Each of the 11 crystals of space group P2/m in the table was calculated with PET-OMat-S in UPET, and the columns give the Poisson's ratio, Debye temperature and volume per atom that came out.

\begin{tabular}{lrrr}
\hline
crystal & Poisson's ratio & elastic Debye temperature (K) & volume per atom (Å³) \\
\hline
SrCaMg4Sb4 & 0.2349 & 265.21 & 29.8 \\
Ta3Nb2Ru5 & 0.3363 & 345.09 & 16.1 \\
NiPdRu2Si8 & 0.3909 & 346.99 & 15.0 \\
NaScZn4P4 & 0.2382 & 407.83 & 18.1 \\
CoRh & 0.1394 & 424.68 & 12.6 \\
HfNb2N3 & 0.3388 & 463.41 & 11.3 \\
Al3Ga3Fe2 & 0.2333 & 484.50 & 15.9 \\
ZrHf3O8 & 0.2989 & 487.94 & 12.8 \\
Zr2Hf3CrN6 & 0.2770 & 520.57 & 11.4 \\
Sc2AlIn3N6 & 0.2534 & 583.28 & 11.8 \\
VCrW2N4 & 0.2230 & 688.42 & 9.4 \\
\hline
\end{tabular}

Crystals with a higher Debye temperature tend to have a smaller volume per atom, though this is not a strict rule. The tendency does not hold for Al3Ga3Fe2 and CoRh. The Debye temperature of Al3Ga3Fe2 is higher, 484.50 K compared with 424.68 K, but its volume per atom, 15.9 Å³, is larger than that of CoRh, 12.6 Å³. We see the same kind of deviation for ZrHf3O8 relative to HfNb2N3. Its Debye temperature is higher (487.94 K, compared with 463.41 K for HfNb2N3), and still its volume per atom is larger, at 12.8 Å³ as opposed to 11.3 Å³. Averaged over the 4 crystals that contain nitrogen, the Debye temperature is 563.92 K. For the remaining crystals the average is 394.61 K. In the Debye temperature column the two ends are VCrW2N4 and SrCaMg4Sb4: VCrW2N4 has the highest Debye temperature with 688.42 K, and SrCaMg4Sb4 the lowest Debye temperature with 265.21 K.